# Surface energy and work function of films that contain aluminium

I ran PBEsol calculations in GPAW 26.7.0 for 10 films that contain aluminium. The table gives their surface energy and work function.

| crystal | crystal structure | film | surface energy (J/m²) | work function (eV) |
|---|---|---|---|---|
| Al7Ni(11-20) | P-6m2 | 7.1 Å | 1.16 | 4.1 |
| Al2NiRu(110) | P4/mmm | 10.5 Å | 2.19 | 4.9 |
| AlBP2(010) | Cm | 5.0 Å | 1.08 | 5.0 |
| Al5Ni4Pt(110) | P4/mmm | 6.1 Å | 1.67 | 4.8 |
| AlInTeC(11-20) | R3m | 5.4 Å | 0.62 | 4.3 |
| ScTaAlGa(110) | Pmm2 | 7.1 Å | 1.61 | 4.1 |
| ScAlCdAg(110) | F-43m | 9.4 Å | 1.15 | 4.2 |
| Al3CoCu(11-20) | P3m1 | 6.1 Å | 1.78 | 4.7 |
| Al5Ni2Cu3(010) | Cm | 8.0 Å | 1.71 | 4.8 |
| Zr2Al(11-20) | P6_3/mmc | 7.3 Å | 1.88 | 4.2 |

Work function and surface energy don't seem to be related here in any clear way.